### Computed density of states near the Fermi level and volume per atom for crystals of space group P4/mmm that contain cobalt

Calculations with LDA, performed in VASP, provide the density of states near the Fermi level and volume per atom of the 18 crystals of space group P4/mmm that contain cobalt shown below. No calculation is involved in the mean atomic mass, which is obtained from the formula of each crystal.

| crystal | mean atomic mass (u) | DOS within 0.2 eV of the Fermi level (states/eV per atom) | volume per atom (Å³) |
|---|---|---|---|
| ZnCo6GeC2 | 51.6 | 0.576 | 9.801 |
| CoNiGe2 | 65.7 | 0.733 | 11.857 |
| Ti2TaCo3 | 75.6 | 0.900 | 12.537 |
| Nb3Co2Cu | 76.7 | 0.984 | 13.740 |
| AlCo2Ag | 63.2 | 1.163 | 12.154 |
| Nb5Co4W | 88.4 | 1.071 | 14.015 |
| Co2AuSn | 108.4 | 0.914 | 13.670 |
| NbAlCo2 | 59.4 | 0.707 | 12.145 |
| NbVCo6 | 62.2 | 0.947 | 10.685 |
| CoNiSi4 | 38.3 | 0.181 | 12.450 |
| CoNiSi2 | 43.4 | 0.506 | 10.456 |
| TiTaCo6 | 72.8 | 1.098 | 10.954 |
| NbAl5Co4 | 46.4 | 0.534 | 11.983 |
| CoNiC2 | 35.4 | 0.782 | 7.454 |
| Al2CoRu | 53.5 | 0.572 | 12.029 |
| CoNiSn2 | 88.8 | 0.641 | 14.760 |
| Ta3Co2Cu | 120.7 | 0.942 | 13.640 |
| TaAlCo6 | 70.2 | 1.293 | 10.838 |

Of the crystals listed, CoNiSn2 has the largest volume per atom, at 14.760 Å³, and CoNiC2 has the smallest, at 7.454 Å³. As a rule, though with some exceptions, the volume per atom is larger for crystals whose mean atomic mass is higher. The tendency does not hold for TaAlCo6 and CoNiSi4: TaAlCo6 has the higher mean atomic mass of the two, 70.2 u against 38.3 u, but its volume per atom, 10.838 Å³, is smaller than that of CoNiSi4, 12.450 Å³. A further exception is NbVCo6, whose mean atomic mass of 62.2 u is higher than the 46.4 u of NbAl5Co4, yet whose volume per atom of 10.685 Å³ is smaller than that of NbAl5Co4 (11.983 Å³). Along CoNiC2 7.454 Å³, CoNiSi2 10.456 Å³, CoNiGe2 11.857 Å³, CoNiSn2 14.760 Å³, where a single element is exchanged for the one below it in the periodic table, every step brings an increase in volume per atom.